Values of densities of states near the Fermi level in crystals of three elements

Calculations with rSCAN, run in VASP, provide the densities of states near the Fermi level of the 7 crystals of three elements below. The geometries rest on a prior relaxation with LDA, a different method from the one used for the values. The mean atomic mass does not come from the calculations. It follows from the formula.

```
crystal           DOS within 0.2 eV of the Fermi level (states/eV per atom)  mean atomic mass (u)
Co2NiSi6 (P-3m1)                                                      0.209                 38.34
WMoSi4 (Cmmm)                                                         0.067                 65.36
Bi4Te3S3 (Immm)                                                       0.593                131.49
Co2RuSi6 (P-3m1)                                                      0.323                 43.05
Ni3Ag3Sn2 (Pmm2)                                                      0.527                 92.14
Sb4Te3S3 (Immm)                                                       0.568                 96.60
Co2PtSi6 (P-3m1)                                                      0.237                 53.50
```

In most pairs of crystals, the one with the higher density of states near the Fermi level also has the higher mean atomic mass. Compared with WMoSi4, Co2RuSi6 has a higher density of states near the Fermi level (0.323 states/eV per atom against 0.067 states/eV per atom) and still a mean atomic mass that is lower (43.05 u against 65.36 u). The table places Bi4Te3S3 at the top in density of states near the Fermi level with 0.593 states/eV per atom and WMoSi4 at the bottom with 0.067 states/eV per atom.